This table holds calculated mean nearest-neighbour distance and density for 9 crystals of space group R3m that contain phosphorus. The method is MACE-MPA-0, and the program is MACE. The mean atomic mass is read off the formula. It is not an output of the calculations.

```
crystal,mean nearest-neighbour distance (Å),mean atomic mass (u),density (g/cm³)
Al3In2P5,2.43,46.5,3.371
Al8Sb4As3P,2.50,59.9,3.837
BeGeAsP,2.25,46.9,4.120
AlIn4As2P3,2.54,72.9,4.567
Ga3InSbP3,2.47,67.3,4.582
Al2BiP,2.49,73.5,4.685
Ga3InSb2P2,2.53,78.7,4.888
Ga4As2PN,2.27,59.2,4.919
InTlP2,2.59,95.3,5.802
```

The density ranges from 3.371 g/cm³ for Al3In2P5 up to 5.802 g/cm³ for InTlP2. Crystals with a higher density mostly have a higher mean atomic mass too. Compare Ga4As2PN and AlIn4As2P3. The density of Ga4As2PN is higher, 4.919 g/cm³ against 4.567 g/cm³, but its mean atomic mass is lower: 59.2 u against 72.9 u. Why is AlIn4As2P3 less dense than Ga4As2PN when its atoms are heavier? Density is mean atomic mass divided by volume per atom, and the volume per atom of AlIn4As2P3 is 26.51 Å³, against 19.99 Å³ for Ga4As2PN. That larger volume decides it.